The values of maximum atomic spin moments below were calculated, not measured. They cover 12 crystals of three elements and were obtained with r2SCAN+rVV10 in VASP 6.6.1. Before these calculations, the structures had been relaxed with rVV10. The formula of each crystal fixes its mean atomic mass. The calculations play no part in it.

| crystal | structure | mean atomic mass (u) | max. spin moment of an atom (μB) |
|---|---|---|---|
| ReMoTe4 | P-6m2 | 132.09 | 1.0 |
| VSnS4 | C2/m | 49.65 | 1.2 |
| VSbS4 | P-6m2 | 50.16 | 1.2 |
| VPt2S6 | C2/m | 70.38 | 1.3 |
| HfVS4 | P-3m1 | 59.61 | 1.3 |
| HfVSe4 | P-3m1 | 90.89 | 1.5 |
| ScVBr6 | P-31m | 71.92 | 1.9 |
| CrBN2 | P-6m2 | 22.71 | 2.1 |
| VMoBr6 | P-31m | 78.29 | 2.3 |
| VMoI6 | P-31m | 113.54 | 2.4 |
| Au2ReCl6 | R-3 | 88.09 | 2.4 |
| Mn2AsBr | P3m1 | 66.18 | 4.1 |

Mn2AsBr has the largest maximum atomic spin moment in the table, at 4.1 μB. ReMoTe4 has the smallest, at 1.0 μB. Knowing the maximum atomic spin moment of a crystal here says little about its mean atomic mass.